Below are 6 crystals of space group Pmn2_1. Their maximum zone-centre phonon frequency without LO shift, bulk modulus and lattice parameter a were computed at the PBE level with GPAW 26.7.0. One column is not a calculated result. The mean atomic mass follows from the formula of each crystal.

```
crystal  max. phonon at Γ, no LO shift (cm⁻¹)  bulk modulus (GPa)   a (Å)  mean atomic mass (u)
ZrGeO4                                    768                 203  3.1099                    38
NiRuGe2                                   295                 162  3.1895                    76
RuAsP                                     438                 168  2.9533                    69
In2TeS                                    292                  15  4.2425                    97
HfNF                                      860                 127  3.3268                    70
In2SeS                                    298                  18  4.0812                    85
```

The maximum zone-centre phonon frequency without LO shift ranges from 292 cm⁻¹ for In2TeS to 860 cm⁻¹ for HfNF. So HfNF has the highest value, and In2TeS has the lowest. Next we compare the mean atomic mass with the maximum zone-centre phonon frequency without LO shift. Crystals with a higher mean atomic mass mostly have a lower maximum zone-centre phonon frequency without LO shift. An exception to the trend: HfNF has a higher mean atomic mass than ZrGeO4 (70 u against 38 u), but a higher maximum zone-centre phonon frequency without LO shift (860 cm⁻¹ against 768 cm⁻¹). Two crystals can match in the mean atomic mass and still differ in the maximum zone-centre phonon frequency without LO shift. For RuAsP and HfNF the mean atomic masses are 69 u and 70 u. The maximum zone-centre phonon frequencies without LO shift are 438 cm⁻¹ and 860 cm⁻¹.